**Computed minimum direct gaps for crystals that contain zirconium**

For 10 crystals that contain zirconium I ran PBE calculations in VASP to get the minimum direct gaps. The values are in the table. All geometries come from an earlier relaxation with r2SCAN. The mean atomic mass is not a result of the calculations. It follows from the formula.

| crystal | mean atomic mass (u) | minimum direct gap (eV) |
|---|---|---|
| SrZr2PbO6 (P4/mmm) | 57.3 | 3.14 |
| ZrHfO4 (P-42_1m) | 55.6 | 3.79 |
| Zr3HfO8 (P4/mmm) | 48.3 | 3.40 |
| Zr3HfO8 (Pmmm) | 48.3 | 3.40 |
| Zr4HfO10 (R-3m) | 46.9 | 3.76 |
| KCaZrTaO6 (F-43m) | 44.7 | 2.76 |
| Zr2HfTiO8 (Cm) | 44.7 | 3.07 |
| ZrHfSi2O8 (C2/m) | 37.8 | 2.69 |
| Zr3TiO8 (P4/mmm) | 37.5 | 1.52 |
| Zr3SiO8 (P4/mmm) | 35.8 | 0.72 |

The minimum direct gap and the mean atomic mass tend to rise together in this table, although a few rows break the pattern. I note Zr4HfO10 as an exception. Against SrZr2PbO6, it has the larger minimum direct gap (3.76 eV against 3.14 eV), while its mean atomic mass is lower (46.9 u against 57.3 u).

Mean minimum direct gap: 3.35 eV over the 6 crystals that contain hafnium, 2.04 eV over all others. I get the smallest minimum direct gap for Zr3SiO8 (0.72 eV) and the largest minimum direct gap for ZrHfO4 (3.79 eV).